The table below lists the band gap and volume per atom of 6 crystals that contain boron, as calculated with rev-vdW-DF2 in Quantum ESPRESSO.

| crystal | structure | band gap (eV) | volume per atom (Å³) |
|---|---|---|---|
| AlBN2 | P-3m1 | 2.00 | 12.42 |
| BN | P-6m2 | 4.33 | 8.87 |
| ScB5N6 | P-62m | 2.41 | 9.45 |
| Ga3B3AsN5 | P3m1 | 0.00 | 10.16 |
| AgAuB2C2 | P-3m1 | 0.00 | 11.22 |
| In2B2PN3 | Pmm2 | 0.00 | 15.36 |

As a rule, those crystals whose band gap is larger have a volume per atom that is smaller. Not every pair follows the trend. AlBN2, whose band gap is larger than that of Ga3B3AsN5 (2.00 eV versus 0.00 eV), has a volume per atom of 12.42 Å³, which is larger than the 10.16 Å³ found for Ga3B3AsN5.